Calculated band gap and electron affinity of films that contain barium

For each of 11 films that contain barium, the table gives band gap and electron affinity. Values are results of PBEsol calculations carried out with VASP.

| crystal | crystal structure | film | band gap (eV) | electron affinity (eV) |
|---|---|---|---|---|
| BaSrTiSnO6(100) | I-4 | 11.3 Å | 2.501 | 3.612 |
| BaLa2Cl8(100) | C2/m | 12.6 Å | 4.020 | 3.469 |
| Ba2Ag2BiP(11-20) | P-6m2 | 9.4 Å | 0.534 | 3.069 |
| BaCdPF(100) | P4/nmm | 6.4 Å | 0.737 | 3.001 |
| BaZnF4(010) | Cmc2_1 | 14.6 Å | 4.582 | 2.662 |
| BaCaSn2S4(010) | – | 12 Å, Ca at the surface | 1.726 | 2.650 |
| BaY2NiO5(100) | Immm | 3.7 Å | 0.976 | 2.603 |
| BaSrTe2(110) | – | 9 Å, Ba at the surface | 1.463 | 2.471 |
| BaCaH2Cl2(100) | – | 9 Å, Ca at the surface | 3.760 | 2.157 |
| BaSrPI(11-20) | R3m | 9.2 Å | 1.306 | 1.983 |
| Ba3GaN3(0001) | P6_3/m | 5.7 Å | 0.790 | 1.949 |

No clear relation between the electron affinity and the band gap is apparent in this table.